## Crystals that contain aluminium and their volume per atom and bulk modulus

The table below holds 17 crystals that contain aluminium. Its columns give the volume per atom and bulk modulus. The values come from calculations with PET-MAD-S 1.6 in UPET.

```json
[
  {"crystal": "Al2GaN3 (P3m1)", "volume per atom (Å³)": 10.7, "bulk modulus (GPa)": 194.56},
  {"crystal": "AlGa5N6 (Cm)", "volume per atom (Å³)": 11.2, "bulk modulus (GPa)": 192.34},
  {"crystal": "YAl4Ga3N8 (Pm)", "volume per atom (Å³)": 11.6, "bulk modulus (GPa)": 182.46},
  {"crystal": "YAl2InN4 (I-4)", "volume per atom (Å³)": 13.3, "bulk modulus (GPa)": 157.33},
  {"crystal": "Al7P3N4 (R3m)", "volume per atom (Å³)": 14.1, "bulk modulus (GPa)": 131.41},
  {"crystal": "Ti3Nb2Al3 (P6_3/mcm)", "volume per atom (Å³)": 17.4, "bulk modulus (GPa)": 116.47},
  {"crystal": "AlInB2P4 (Amm2)", "volume per atom (Å³)": 16.8, "bulk modulus (GPa)": 103.50},
  {"crystal": "Al2GaIn3As3N3 (Cm)", "volume per atom (Å³)": 18.9, "bulk modulus (GPa)": 90.68},
  {"crystal": "AlGa4As4N (R3m)", "volume per atom (Å³)": 20.2, "bulk modulus (GPa)": 77.71},
  {"crystal": "LiAlAg2 (Heusler)", "volume per atom (Å³)": 15.6, "bulk modulus (GPa)": 77.50},
  {"crystal": "AlGa5As3P3 (Cm)", "volume per atom (Å³)": 21.5, "bulk modulus (GPa)": 71.52},
  {"crystal": "AlGa2As2P (Pm)", "volume per atom (Å³)": 22.0, "bulk modulus (GPa)": 68.90},
  {"crystal": "Li2Al3Ag3 (Pmmn)", "volume per atom (Å³)": 16.0, "bulk modulus (GPa)": 67.54},
  {"crystal": "La3AlN (Pm-3m)", "volume per atom (Å³)": 26.1, "bulk modulus (GPa)": 64.95},
  {"crystal": "ScAlAs2 (P3m1)", "volume per atom (Å³)": 25.7, "bulk modulus (GPa)": 61.61},
  {"crystal": "AlGaSbAs (Pmm2)", "volume per atom (Å³)": 25.9, "bulk modulus (GPa)": 58.32},
  {"crystal": "Al3GaSb2As2 (Pm)", "volume per atom (Å³)": 26.0, "bulk modulus (GPa)": 58.29}
]
```

The bulk modulus is highest for Al2GaN3 (194.56 GPa). It is lowest for Al3GaSb2As2 (58.29 GPa). Look at the volume per atom and the bulk modulus side by side. Where the volume per atom is larger, the bulk modulus is mostly lower. AlGa4As4N and Li2Al3Ag3 do not fit the tendency. AlGa4As4N has a larger volume per atom (20.2 Å³, against 16.0 Å³ for Li2Al3Ag3). Its bulk modulus is higher all the same (77.71 GPa, against 67.54 GPa). The 8 crystals that contain nitrogen have a mean bulk modulus of 136.43 GPa. The others have a mean of 75.96 GPa.